# Crystals that contain oxygen: volume per atom, formation energy and band gap

The table lists 12 crystals that contain oxygen together with their volume per atom, formation energy and band gap, as calculated with PBEsol in VASP. The mean atomic mass is not a calculated result. It follows directly from the formula. Keep in mind that PBEsol usually gives band gaps below the measured values.

| crystal | structure | volume per atom (Å³) | mean atomic mass (u) | formation energy (eV/atom) | band gap (eV) |
|---|---|---|---|---|---|
| Au2IO3 | R-3m | 16.94 | 95 | 0.020 | 0.000 |
| Al2CO | I-42d | 11.22 | 20 | -1.275 | 1.760 |
| HgSiH2O4 | Pmc2_1 | 8.87 | 37 | -1.424 | 0.819 |
| SiSn2PbO8 | Cmmm | 11.42 | 50 | -1.741 | 0.183 |
| Li7BiO6 | R3 | 9.85 | 25 | -1.744 | 2.149 |
| LiHgPO4 | Pnma | 12.08 | 43 | -1.824 | 1.569 |
| Ca2AgO3 | C2/m | 13.28 | 39 | -2.088 | 0.000 |
| SrLa2Sn3O9 | P-3m1 | 14.45 | 58 | -2.219 | 0.000 |
| KLaNbRuO6 | F-43m | 12.26 | 47 | -2.419 | 0.000 |
| HfSnO4 | Cm | 14.26 | 60 | -2.615 | 2.599 |
| Ba2ZrTaO6 | P4/mmm | 14.06 | 64 | -3.217 | 0.000 |
| CaLa2TiO6 | P2_1/c | 13.34 | 46 | -3.409 | 3.244 |

On the whole, the volume per atom follows the mean atomic mass upward, although some crystals may not fit the trend. SiSn2PbO8 and Ca2AgO3 go against this. The mean atomic mass of SiSn2PbO8 is higher (50 u versus 39 u), but its volume per atom, 11.42 Å³, is smaller than the 13.28 Å³ of Ca2AgO3. The volume per atom is largest for Au2IO3 and smallest for HgSiH2O4, with values of 16.94 Å³ and 8.87 Å³.